## Calculated elastic constant C11, density and volume per atom of crystals that contain tin

Table 1 lists the elastic constant C11, density and volume per atom of 6 crystals that contain tin, calculated at the HSEsol level with the unnamed plane-wave code.

| crystal | structure | C11 (GPa) | density (g/cm³) | volume per atom (Å³) |
|---|---|---|---|---|
| Fe2PtSn | F-43m | 211 | 11.965 | 14.8 |
| NiPd2Sn | P4/mmm | 263 | 11.219 | 14.4 |
| InCuSn | half-Heusler | 112 | 7.852 | 20.9 |
| CuPd2Sn | P4/mmm | 215 | 10.982 | 14.9 |
| InAuSn | half-Heusler | 105 | 10.096 | 23.6 |
| InNiSn | half-Heusler | 177 | 8.590 | 18.8 |

Across the table, volume per atom and elastic constant C11 broadly move in opposite directions. One departure from this trend involves CuPd2Sn and Fe2PtSn: although the volume per atom of CuPd2Sn is larger (14.9 Å³ versus 14.8 Å³), its elastic constant C11, 215 GPa, is higher than that of Fe2PtSn, 211 GPa. NiPd2Sn shows the highest elastic constant C11 in the set, 263 GPa, and InAuSn the lowest, 105 GPa. For the 3 entries that contain indium, the mean elastic constant C11 is 131 GPa, against 230 GPa for the others.